For 13 crystals of space group Pmm2 that contain oxygen we compute the minimum direct gap and formation energy with PBEsol, using the unnamed code, and collect the results in the table below. The calculations do not produce the mean atomic mass. We obtain it from the formula.

| crystal | minimum direct gap (eV) | mean atomic mass (u) | formation energy (eV/atom) |
|---|---|---|---|
| Sr2ZrTiO6 | 2.909 | 41.0 | -3.2745 |
| Sr2HfTiO6 | 2.811 | 49.8 | -3.3031 |
| Ba2ZrTiO6 | 2.716 | 51.0 | -3.2933 |
| SrHfTiSnO6 | 2.581 | 52.9 | -2.8698 |
| HfTiPb2O6 | 2.352 | 73.7 | -2.4667 |
| Sr2NbBiO6 | 2.033 | 57.3 | -2.4166 |
| ZrHfGe2O6 | 1.897 | 51.1 | -2.3135 |
| ZrHf2SiO8 | 1.780 | 50.4 | -3.0386 |
| Zr4SO7 | 1.730 | 42.4 | -3.1570 |
| Ta2NbVO10 | 1.633 | 47.6 | -2.6074 |
| Hf2TiGeO8 | 1.415 | 50.5 | -2.8168 |
| ZrPbBi2O6 | 1.066 | 81.2 | -1.6782 |
| HfPbBi2O6 | 1.026 | 90.0 | -1.6884 |

ZrPbBi2O6 shows the highest formation energy in the table (-1.6782 eV/atom), while Sr2HfTiO6 shows the lowest (-3.3031 eV/atom). A higher mean atomic mass tends to go with a higher formation energy in this table. Compare Ba2ZrTiO6 with Ta2NbVO10. The mean atomic mass of Ba2ZrTiO6 is higher (51.0 u against 47.6 u), while its formation energy is lower (-3.2933 eV/atom against -2.6074 eV/atom). The 3 crystals that contain bismuth have a mean formation energy of -1.9277 eV/atom, the others one of -2.9141 eV/atom.